### Mean nearest-neighbour distance and density of crystals of space group Amm2

Listed here are 16 crystals of space group Amm2 together with their mean nearest-neighbour distance and density. The values were computed with PBE in VASP.

| crystal | mean nearest-neighbour distance (Å) | density (g/cm³) |
|---|---|---|
| SiPN3 | 1.6709 | 3.05 |
| ReMoTeO9 | 1.8288 | 4.84 |
| Fe5CoB6 | 1.9685 | 7.01 |
| Ba2SrTi3O9 | 2.0623 | 5.53 |
| W2MoN3 | 2.1865 | 13.55 |
| TaNb2N3 | 2.2290 | 10.34 |
| K4Sb2O5 | 2.2523 | 3.35 |
| AlIn3P3N | 2.2954 | 4.48 |
| HfCo3Ir3As4 | 2.4102 | 12.78 |
| ZnAlGa2 | 2.5079 | 5.13 |
| Cd3CoSe4 | 2.5474 | 5.36 |
| HfTi4Ta5Si6 | 2.6004 | 9.49 |
| AlIn3BiP3 | 2.6425 | 5.78 |
| InCu2 | 2.6711 | 8.44 |
| CsPbCl3 | 3.0358 | 4.04 |
| Ba3Mg2Hf3Bi10 | 3.1166 | 9.24 |

The density does not follow the mean nearest-neighbour distance in any evident way here. Of all entries, Ba3Mg2Hf3Bi10 has the largest mean nearest-neighbour distance (3.1166 Å) and SiPN3 the smallest (1.6709 Å).